The table below lists the defect formation energy, maximum atomic spin moment, outward shift of the neighbours and maximum shift of a host atom of 6 point defects in crystals that contain tellurium, calculated with PBE+D3(BJ) in the unnamed code.

```
crystal    crystal structure                                            defect  defect formation energy (eV)  max. spin moment of an atom (μB)  mean outward shift of neighbours (Å)  max. shift of a host atom (Å)
VGaTe4                  P2/m                      Ga vacancy, cell of 23 atoms                          0.92                             0.893                                  -0.1                            0.3
VMoTeS3                 P3m1  Te-on-S antisite (site 3 of 3), cell of 24 atoms                          0.97                             0.626                                   0.1                            0.1
V2TeSeS2                P3m1         S vacancy (site 3 of 4), cell of 35 atoms                          1.92                             0.757                                   1.0                            2.4
Bi4Te3S3                C2/m        Bi vacancy (site 1 of 2), cell of 29 atoms                          2.39                             0.269                                   0.0                            0.4
VMoTe2S2                P3m1                       V vacancy, cell of 23 atoms                          2.86                             0.125                                   0.0                            0.2
V2W2Te3S5                 Cm         S vacancy (site 2 of 5), cell of 23 atoms                          3.64                             0.424                                   0.1                            0.2
```

The maximum atomic spin moment ranges from 0.125 μB for the V vacancy in VMoTe2S2 to 0.893 μB for the Ga vacancy in VGaTe4. A crystal with a larger maximum atomic spin moment usually has a lower defect formation energy, with some exceptions. The S vacancy in V2TeSeS2 and the Te-on-S antisite in VMoTeS3 run against this tendency. The S vacancy in V2TeSeS2 has the larger maximum atomic spin moment of the two (0.757 μB and 0.626 μB), while its defect formation energy is higher (1.92 eV and 0.97 eV).

The defects are neutral, and their energies refer to atoms exchanged with the pure elements.